Crystals of space group P6_222: mean nearest-neighbour distance and band gap

The table below lists the mean nearest-neighbour distance and band gap of 8 crystals of space group P6_222, calculated with r2SCAN in GPAW 26.7.0. No calculation is needed for the mean atomic mass, which is determined by the formula.

| crystal | mean atomic mass (u) | mean nearest-neighbour distance (Å) | band gap (eV) |
|---|---|---|---|
| CO2 | 14.67 | 1.39 | 7.1 |
| CrSi2 | 36.06 | 2.46 | 0.6 |
| Mg2Cu | 37.39 | 2.68 | 0.0 |
| NbSi2 | 49.69 | 2.58 | 0.0 |
| TaGe2 | 108.74 | 2.66 | 0.0 |
| TaSi2 | 79.04 | 2.57 | 0.0 |
| NbGe2 | 79.39 | 2.67 | 0.0 |
| Mg2Pt | 81.23 | 2.73 | 0.0 |

Across the table, mean nearest-neighbour distance and band gap tend to move in opposite directions: where the mean nearest-neighbour distance is larger, the band gap is mostly smaller.